Table lists 8 crystals of space group P-43m that contain phosphorus with band gap and lattice parameter a, calculated with PBE+D3(BJ) in GPAW 26.7.0. Mean atomic mass: taken from the formula, not computed.

| crystal | band gap (eV) | a (Å) | mean atomic mass (u) |
|---|---|---|---|
| B4SbP3 | 0.9 | 4.68 | 32.2 |
| GaB3P4 | 0.3 | 4.77 | 28.3 |
| B4Sb3P | 0.8 | 5.03 | 54.9 |
| Al3GaP4 | 1.6 | 5.46 | 34.3 |
| AlGa3P4 | 1.6 | 5.48 | 45.0 |
| Ga4AsP3 | 1.3 | 5.54 | 55.8 |
| Ga4As3P | 0.7 | 5.65 | 66.8 |
| GaIn3P4 | 0.8 | 5.78 | 67.3 |

Where the mean atomic mass is higher, the lattice parameter a is mostly larger too. B4SbP3 and GaB3P4 go against the trend. Mean atomic mass: 32.2 u and 28.3 u. Lattice parameter a: 4.68 Å and 4.77 Å, so the lattice parameter a of B4SbP3 is smaller. 3 crystals contain boron. Their mean lattice parameter a is 4.83 Å, against 5.58 Å for the rest. Range of lattice parameter a: from 4.68 Å for B4SbP3 to 5.78 Å for GaIn3P4.